Crystals that contain germanium: mean nearest-neighbour distance, elastic constant C11, longitudinal speed of sound and Debye temperature

Here are mean nearest-neighbour distance, elastic constant C11, longitudinal speed of sound and Debye temperature of 13 crystals that contain germanium. Every number comes from a PET-MAD-S 1.6 calculation in UPET 0.3.1.

| crystal | structure | mean nearest-neighbour distance (Å) | C11 (GPa) | longitudinal speed of sound (km/s) | elastic Debye temperature (K) |
|---|---|---|---|---|---|
| HgGeTe2 | R-3m | 2.9959 | 78 | 2.957 | 154 |
| Si3Ge4Pb2C | R3m | 2.3319 | 75 | 3.858 | 213 |
| LuIn2Ge | P4/mmm | 2.9924 | 120 | 3.438 | 214 |
| ThGeSe | I4/mmm | 2.9931 | 155 | 4.324 | 286 |
| Cu3Ge | Cu3Au type | 2.5973 | 155 | 4.416 | 305 |
| CuAg3Ge4P4S4 | R3m | 2.2627 | 99 | 4.826 | 306 |
| Ge9C | R3m | 2.3100 | 134 | 5.014 | 351 |
| Sc2GeS | R-3m | 2.6838 | 135 | 5.925 | 422 |
| AlMo6Ge | Pm-3 | 2.5360 | 394 | 6.188 | 489 |
| Zr3Ge3N8 | R-3m | 2.0499 | 324 | 7.233 | 531 |
| Ge5SnN8 | I-4 | 1.8519 | 262 | 7.255 | 579 |
| Zr2Si3GeN8 | R3m | 1.9120 | 365 | 8.196 | 652 |
| Si3Ge3N8 | R-3m | 1.8315 | 614 | 10.215 | 993 |

Crystals with a higher longitudinal speed of sound tend to have a higher Debye temperature as well, though not without exceptions. Compare Si3Ge4Pb2C with LuIn2Ge: longitudinal speed of sound 3.858 km/s against 3.438 km/s, so Si3Ge4Pb2C has the higher longitudinal speed of sound. Its Debye temperature, 213 K, is still lower than the 214 K of LuIn2Ge. Splitting the table, the 4 crystals that contain nitrogen average 8.225 km/s in longitudinal speed of sound, against 4.550 km/s for all others.